**Density, volume per atom and effective electron mass for a set of crystals that contain magnesium**

This file holds density, volume per atom and effective electron mass for 13 crystals that contain magnesium. The values come from PBE calculations run in GPAW. The mean atomic mass is not a calculated result. It follows from the formula.

| crystal | mean atomic mass (u) | density (g/cm³) | volume per atom (Å³) | electron mass (mₑ) |
|---|---|---|---|---|
| Mg4H5F3 (Imm2) | 13 | 2.1 | 10.710 | 0.53 |
| Ca3MgS4 (Pm-3m) | 34 | 2.6 | 22.178 | 0.25 |
| CaMgC2O6 (R-3) | 18 | 2.8 | 11.063 | 1.99 |
| MgAl2C2 (P-3m1) | 20 | 2.9 | 11.627 | 0.36 |
| MgCdGe2P4 (I-4) | 51 | 3.7 | 22.848 | 0.12 |
| Mg2ZnCdO4 (P3m1) | 36 | 4.5 | 13.328 | 0.24 |
| MgZrAl2O6 (R32) | 27 | 4.5 | 9.720 | 0.66 |
| Mg2Cd2Te3Se (Amm2) | 92 | 4.6 | 33.275 | 0.13 |
| Mg3HgF8 (C2/m) | 35 | 4.6 | 12.761 | 0.67 |
| MgZn2CdSe4 (Pm) | 73 | 4.7 | 25.825 | 0.11 |
| MgZn2Te3 (Imm2) | 90 | 4.8 | 30.965 | 0.11 |
| Mg2PbSe3 (P-3m1) | 82 | 5.7 | 23.801 | 0.27 |
| MgPb2TeSe2 (P-3m1) | 121 | 7.0 | 28.512 | 0.22 |

As a rule of thumb, a larger volume per atom comes with a higher mean atomic mass in this table. Some crystals do not follow it. Compare CaMgC2O6 and MgZrAl2O6. CaMgC2O6 has the larger volume per atom, 11.063 Å³ against 9.720 Å³. But its mean atomic mass is lower, 18 u against 27 u.